### Table of point defects in crystals that contain nitrogen: gap between filled and empty levels, change in volume per atom and maximum atomic spin moment

The table lists the gap between filled and empty levels, change in volume per atom and maximum atomic spin moment of 8 point defects in crystals that contain nitrogen. All values were calculated with PBEsol in VASP.

```
crystal,crystal structure,defect,gap between filled and empty levels (eV),change in volume (%),max. spin moment of an atom (μB)
TiSiGe2N4O2,P1,25% C,0.7,3.190,0.4
AlGa4InN6,P3m1,8.33% Fe,0.6,0.092,3.7
Si3Ge2SnN8,Pm,6.25% C,0.5,1.487,0.4
MgGeN2,P3m1,"Fe-doped, +2% biaxial strain in the (0001) plane, cell of 36 atoms",0.2,-0.827,2.8
SiGe2Sn3N8,Pm,6.25% C,0.2,0.954,0.3
GaAlN2,P3m1,"Pb-doped, cell of 36 atoms",0.0,3.368,0.2
AlInB4N6,Cm,"Si-doped, cell of 36 atoms",0.0,2.689,0.1
AlN,zinc blende,"C-doped, cell of 32 atoms",0.0,1.162,0.3
```

The crystals that contain silicon number 3. A mean gap between filled and empty levels of 0.5 eV is found for them, against 0.2 eV for the rest. On the whole, the gap between filled and empty levels is larger in crystals whose maximum atomic spin moment is larger. The trend is not without exceptions. One exception is Fe-doped MgGeN2 compared with TiSiGe2N4O2 with 25% C: Fe-doped MgGeN2 has the larger maximum atomic spin moment of the two (2.8 μB against 0.4 μB), yet its gap between filled and empty levels is smaller (0.2 eV against 0.7 eV).